Calculated surface energy, minimum direct gap, ionisation energy and electron affinity of films with (11-20) faces

The following table summarises calculated surface energy, minimum direct gap, ionisation energy and electron affinity for 8 films with (11-20) faces, obtained with LDA in GPAW.

```json
[
  {"crystal": "AlP(11-20)", "crystal structure": "wurtzite", "film": "3.9 Å", "surface energy (J/m²)": 0.874, "minimum direct gap (eV)": 2.322, "ionisation energy (eV)": 6.16, "electron affinity (eV)": 4.02},
  {"crystal": "AlInO3(11-20)", "crystal structure": "R3c", "film": "5.1 Å", "surface energy (J/m²)": 1.488, "minimum direct gap (eV)": 1.708, "ionisation energy (eV)": 6.72, "electron affinity (eV)": 5.01},
  {"crystal": "Zn2CdTe3(11-20)", "crystal structure": "P3m1", "film": "8.7 Å", "surface energy (J/m²)": 0.371, "minimum direct gap (eV)": 1.625, "ionisation energy (eV)": 5.39, "electron affinity (eV)": 3.76},
  {"crystal": "CdHgSeS(11-20)", "crystal structure": "R3m", "film": "4.2 Å", "surface energy (J/m²)": 0.337, "minimum direct gap (eV)": 1.489, "ionisation energy (eV)": 5.75, "electron affinity (eV)": 4.26},
  {"crystal": "MgZn2CdO4(11-20)", "crystal structure": "P3m1", "film": "6.5 Å", "surface energy (J/m²)": 1.126, "minimum direct gap (eV)": 1.458, "ionisation energy (eV)": 6.18, "electron affinity (eV)": 4.73},
  {"crystal": "GaInSb2(11-20)", "crystal structure": "P3m1", "film": "4.4 Å", "surface energy (J/m²)": 0.459, "minimum direct gap (eV)": 1.212, "ionisation energy (eV)": 5.25, "electron affinity (eV)": 4.04},
  {"crystal": "MgZnO2(11-20)", "crystal structure": "R-3m", "film": "5.9 Å", "surface energy (J/m²)": 2.038, "minimum direct gap (eV)": 1.124, "ionisation energy (eV)": 5.13, "electron affinity (eV)": 4.02},
  {"crystal": "InCuO2(11-20)", "crystal structure": "P6_3/mmc", "film": "6.6 Å", "surface energy (J/m²)": 1.058, "minimum direct gap (eV)": 0.420, "ionisation energy (eV)": 5.01, "electron affinity (eV)": 4.61}
]
```

Among all entries, the highest ionisation energy is found for AlInO3(11-20) and the lowest ionisation energy for InCuO2(11-20), with values of 6.72 eV and 5.01 eV respectively. In these crystals, a larger minimum direct gap generally goes along with a higher ionisation energy. The trend does not hold for every pair. For Zn2CdTe3(11-20) the minimum direct gap is 1.625 eV, larger than the 1.458 eV of MgZn2CdO4(11-20), but the ionisation energy of Zn2CdTe3(11-20) is 5.39 eV, which is lower than the 6.18 eV found for MgZn2CdO4(11-20).